## Calculated outward shift of the neighbours, maximum shift of a host atom and defect formation energy of point defects in crystals that contain nitrogen

What follows is a table of outward shift of the neighbours, maximum shift of a host atom and defect formation energy for 15 point defects in crystals that contain nitrogen, computed with SevenNet 0.13.0 at the SevenNet-l3i5 level.

| crystal | crystal structure | defect | mean outward shift of neighbours (Å) | max. shift of a host atom (Å) | defect formation energy (eV) |
|---|---|---|---|---|---|
| HfMoCN | P3m1 | N-on-C antisite, cell of 36 atoms | 0.0 | 0.03 | -1.68 |
| YSc2N3 | P2/m | Y-on-Sc antisite (site 1 of 3), cell of 24 atoms | 0.1 | 0.07 | 0.44 |
| PdN2O6 | – | O vacancy (site 1 of 3), sheet, cell of 35 atoms | 0.0 | 0.10 | 0.68 |
| ScZr2InN4 | R3m | In-on-Zr antisite (site 1 of 2), cell of 32 atoms | 0.1 | 0.10 | 4.96 |
| Si3N4 | P6_3/m | N vacancy (site 2 of 2), cell of 41 atoms | -0.1 | 0.11 | 3.28 |
| Hf4TiN5 | I4/mmm | Hf vacancy (site 2 of 2), cell of 49 atoms | 0.1 | 0.12 | 2.37 |
| HfBrN | – | Br vacancy, sheet, cell of 23 atoms | 0.1 | 0.15 | 2.70 |
| GaInN2 | P3m1 | In-on-Ga antisite, cell of 36 atoms | 0.2 | 0.16 | 0.86 |
| TaMoCN | P3m1 | Ta vacancy, cell of 35 atoms | 0.1 | 0.17 | 1.59 |
| Ga3AlN4 | P3m1 | Ga vacancy (site 3 of 3), cell of 31 atoms | 0.2 | 0.19 | 7.07 |
| Al6C3N2 | R-3m | C vacancy (4-fold site), cell of 32 atoms | 0.0 | 0.21 | 1.81 |
| Sc5Al3N8 | P-6m2 | N vacancy (site 2 of 5), cell of 47 atoms | 0.1 | 0.24 | 3.24 |
| AlIn5N6 | P3m1 | Al-on-In antisite (site 5 of 5), cell of 36 atoms | -0.2 | 0.26 | -2.75 |
| Si2GeN4 | P2_1/m | N vacancy (site 3 of 4), cell of 27 atoms | -0.1 | 0.40 | 3.86 |
| AlIn3SbN3 | Pmm2 | Sb-on-Al antisite, cell of 32 atoms | 0.5 | 0.47 | 1.78 |

No clear trend connects the maximum shift of a host atom with the defect formation energy here. The defect formation energy ranges from -2.75 eV for the Al-on-In antisite in AlIn5N6 up to 7.07 eV for the Ga vacancy in Ga3AlN4.

All defects are neutral, and their energies refer to atoms exchanged with the pure elements.